**Films that contain sodium, calculated surface energy and band gap**

The table lists the surface energy and band gap of 9 films that contain sodium, as calculated with r2SCAN in the unnamed plane-wave code.

<table>
<tr><th>crystal</th><th>crystal structure</th><th>film</th><th>surface energy (J/m²)</th><th>band gap (eV)</th></tr>
<tr><td>Na2CdSi(110)</td><td>F-43m</td><td>12.3 Å</td><td>0.386</td><td>0.000</td></tr>
<tr><td>NaPb3(111)</td><td>Cu3Au type</td><td>11.2 Å</td><td>0.331</td><td>0.000</td></tr>
<tr><td>NaMoO2(11-20)</td><td>R-3m</td><td>8.5 Å</td><td>1.207</td><td>0.000</td></tr>
<tr><td>Na3Bi(0001)</td><td>P6_3/mmc</td><td>11.2 Å</td><td>0.371</td><td>0.000</td></tr>
<tr><td>BaNaP(10-10)</td><td>P-62m</td><td>13.6 Å</td><td>0.641</td><td>0.883</td></tr>
<tr><td>KNa2SbS4(001)</td><td>I-42m</td><td>3.9 Å</td><td>0.215</td><td>2.855</td></tr>
<tr><td>NaLi2Sc3N3Cl3(010)</td><td>Cm</td><td>15.0 Å</td><td>1.056</td><td>3.219</td></tr>
<tr><td>NaHO(010)</td><td>P2_1/m</td><td>8.4 Å</td><td>0.519</td><td>3.276</td></tr>
<tr><td>KNa2AsO4(100)</td><td>I-42m</td><td>11.5 Å</td><td>0.580</td><td>3.963</td></tr>
</table>

The surface energy of NaMoO2(11-20), 1.207 J/m², is the highest value in the table. At the other end, 0.215 J/m² is obtained for KNa2SbS4(001). The band gap cannot be told from the surface energy here, since no clear relation between the two is found.